The densities of crystals that contain germanium

We calculated the densities for 12 crystals that contain germanium with PBE in the unnamed plane-wave code, and the results are listed below. Unlike the other columns, the mean atomic mass is not calculated from the crystal structure but from the formula alone.

```
crystal            density (g/cm³)  mean atomic mass (u)
Si5Ge (P4/mmm)                2.26                 35.51
Ge3SnO8 (Cmmm)                6.16                 38.72
ZnGeO2 (R-3m)                 5.28                 42.50
Ge3P4 (I-43d)                 3.89                 48.83
Ge4N (P4mm)                   5.65                 60.91
Si2GeSn (P-4m2)               4.13                 61.88
SiGe4 (P-6m2)                 5.73                 63.72
TiMo3Ge8 (P4/mmm)             8.15                 76.40
Ge2Se3 (R-3m)                 5.29                 76.43
HfTi2Ge3 (Immm)               7.40                 82.02
Pt9Ge8 (P1)                  12.75                137.46
GeBi3 (P6_3/mmc)              9.96                174.89
```

There is a tendency here: a higher density usually goes along with a higher mean atomic mass. Here is one case that does not fit: the density is 6.16 g/cm³ for Ge3SnO8 and 4.13 g/cm³ for Si2GeSn, while the mean atomic mass is 38.72 u for Ge3SnO8 and 61.88 u for Si2GeSn, so Ge3SnO8 has the lower mean atomic mass of the two. Each atom in Si2GeSn takes up 24.88 Å³, while each atom in Ge3SnO8 takes up 10.44 Å³. This difference in volume is why Si2GeSn is less dense, even with its heavier atoms.